This table records the calculated density of states near the Fermi level and surface energy for 7 films with (100) faces. All calculations were done with optB88-vdW in CP2K.

```
crystal        crystal structure    film  DOS within 0.2 eV of the Fermi level (states/eV per atom)  surface energy (J/m²)
HfH2(100)                 I4/mmm   8.7 Å                                                       0.37                  2.163
PdSi(100)                   Pnma  11.1 Å                                                       0.43                  1.723
SrPd2As2(100)             I4/mmm   8.7 Å                                                       0.43                  0.884
NiCu5(100)                  C2/m   4.1 Å                                                       0.45                  1.551
ZrSi(100)                   Pnma  10.4 Å                                                       0.59                  2.468
Sr2Pb3(100)               P4/mbm   8.4 Å                                                       0.69                  0.591
HfSi(100)                   Pnma   3.5 Å                                                       0.81                  2.523
```

The highest density of states near the Fermi level in the table was found for HfSi(100) (0.81 states/eV per atom), the lowest density of states near the Fermi level for HfH2(100) (0.37 states/eV per atom). No clear connection between the density of states near the Fermi level and the surface energy was found in this set.